Table of densities of states near the Fermi level, crystals of two elements

The table gives densities of states near the Fermi level of 7 crystals of two elements. These are calculated values, obtained with rev-vdW-DF2 in VASP 6.6.1. Structures were not relaxed in these runs. They had been relaxed earlier with r2SCAN. Mean atomic mass comes from the chemical formula, not from the calculations.

| crystal | structure | mean atomic mass (u) | DOS within 0.2 eV of the Fermi level (states/eV per atom) |
|---|---|---|---|
| RhPb | P6/mmm | 155 | 0.375 |
| VCu3 | P6_3/mmc | 60 | 0.909 |
| VAg3 | Cu3Au type | 94 | 0.707 |
| Nb3Ge | Pm-3n | 88 | 1.405 |
| Cu3Ag | Cu3Au type | 75 | 0.306 |
| NbAg3 | Cu3Au type | 104 | 2.146 |
| TaAg3 | Cu3Au type | 126 | 1.846 |

The density of states near the Fermi level ranges from 0.306 states/eV per atom for Cu3Ag to 2.146 states/eV per atom for NbAg3. The density of states near the Fermi level does not follow the mean atomic mass in any clear way in this set. Going down the group, with all else fixed, the density of states near the Fermi level changes direction: VAg3 0.707 states/eV per atom, NbAg3 2.146 states/eV per atom, TaAg3 1.846 states/eV per atom.